For 18 crystals that contain ruthenium, the table shows the mean nearest-neighbour distance and minimum optical phonon frequency. These were obtained from MACE-MPA-0 calculations in MACE 0.3.16.

<table>
<tr><th>crystal</th><th>structure</th><th>mean nearest-neighbour distance (Å)</th><th>min. optical phonon at Γ (cm⁻¹)</th></tr>
<tr><td>RuMo</td><td>WC type</td><td>2.74</td><td>88.33</td></tr>
<tr><td>TaRuPb2O6</td><td>P4/mmm</td><td>2.14</td><td>-63.70</td></tr>
<tr><td>HfRuB</td><td>P-62m</td><td>2.42</td><td>112.30</td></tr>
<tr><td>TaAgRu2</td><td>Heusler</td><td>2.73</td><td>101.11</td></tr>
<tr><td>CrRuAs2</td><td>Pmc2_1</td><td>2.45</td><td>82.72</td></tr>
<tr><td>BaSrRu2O6</td><td>Imm2</td><td>2.14</td><td>-30.98</td></tr>
<tr><td>Co2NiRuSi4</td><td>R-3m</td><td>2.38</td><td>51.51</td></tr>
<tr><td>CoRuSiGe</td><td>Pmn2_1</td><td>2.38</td><td>100.02</td></tr>
<tr><td>Ni3RuSi3Ge</td><td>Pm</td><td>2.35</td><td>119.97</td></tr>
<tr><td>KHf2RuO6</td><td>C2/m</td><td>2.06</td><td>-83.76</td></tr>
<tr><td>La2GaRuO6</td><td>I4/m</td><td>2.09</td><td>-122.26</td></tr>
<tr><td>NiPtRu6</td><td>P-6m2</td><td>2.66</td><td>101.40</td></tr>
<tr><td>La2InRuO6</td><td>I4/m</td><td>2.14</td><td>-166.38</td></tr>
<tr><td>FeRuBi2O6</td><td>R-3m</td><td>2.09</td><td>-210.54</td></tr>
<tr><td>TiAl2Ru3</td><td>P-3m1</td><td>2.60</td><td>159.55</td></tr>
<tr><td>NiRu3Si8</td><td>Pm-3m</td><td>2.40</td><td>55.33</td></tr>
<tr><td>Pt3RuSi2Ge2</td><td>Pm</td><td>2.47</td><td>58.83</td></tr>
<tr><td>Ru2MoSi6</td><td>I4/mmm</td><td>2.50</td><td>87.07</td></tr>
</table>

- Crystals with a larger mean nearest-neighbour distance mostly have a higher minimum optical phonon frequency as well. There are exceptions.
- Pt3RuSi2Ge2 does not fit the pattern when set beside Ni3RuSi3Ge. Its mean nearest-neighbour distance is larger (2.47 Å against 2.35 Å). Its minimum optical phonon frequency is lower (58.83 cm⁻¹ against 119.97 cm⁻¹).
- RuMo and HfRuB also depart from the trend. With 2.74 Å, RuMo has a larger mean nearest-neighbour distance than HfRuB, which has 2.42 Å. The minimum optical phonon frequency of RuMo (88.33 cm⁻¹) is still lower than the minimum optical phonon frequency of HfRuB (112.30 cm⁻¹).

The table gives imaginary frequencies as negative values. Where one appears, the structure is not stable in the form shown. These calculations do not show whether all of these crystals can be made. Some exist only on paper.